### Calculated net spin moments per atom for crystals that contain oxygen

Calculations with PBEsol in VASP give the net spin moments per atom shown here. The set holds 14 crystals that contain oxygen. Unlike the other values, the mean atomic mass is not computed. It is read off the formula.

<table>
<tr><th>crystal</th><th>structure</th><th>net moment per atom (μB)</th><th>mean atomic mass (u)</th></tr>
<tr><td>Eu2MgO3</td><td>Immm</td><td>2.3</td><td>63</td></tr>
<tr><td>MgMnO2</td><td>P3m1</td><td>1.2</td><td>28</td></tr>
<tr><td>NiO</td><td>zinc blende</td><td>0.9</td><td>37</td></tr>
<tr><td>Na2TaMn3O8</td><td>R-3m</td><td>0.9</td><td>37</td></tr>
<tr><td>Nd2Ti2SeO5</td><td>P4/mmm</td><td>0.7</td><td>54</td></tr>
<tr><td>NdFeAsO</td><td>P4/nmm</td><td>0.7</td><td>73</td></tr>
<tr><td>CrSeO4</td><td>C2/c</td><td>0.7</td><td>32</td></tr>
<tr><td>Mn4ZnCuO8</td><td>F-43m</td><td>0.6</td><td>34</td></tr>
<tr><td>BaFeO3</td><td>P6_3/mmc</td><td>0.4</td><td>48</td></tr>
<tr><td>Ce2AuO4</td><td>I4/mmm</td><td>0.2</td><td>77</td></tr>
<tr><td>YTiTa2O8</td><td>C2</td><td>0.1</td><td>52</td></tr>
<tr><td>Mg6CuO7</td><td>R-3m</td><td>0.1</td><td>23</td></tr>
<tr><td>TiTaO4</td><td>Pmmm</td><td>0.1</td><td>49</td></tr>
<tr><td>TaVSe2O2</td><td>Cmmm</td><td>0.0</td><td>70</td></tr>
</table>

Eu2MgO3 has the largest net spin moment per atom in the table, at 2.3 μB. TaVSe2O2 has the smallest net spin moment per atom, at 0.0 μB. No clear link between mean atomic mass and net spin moment per atom appears here.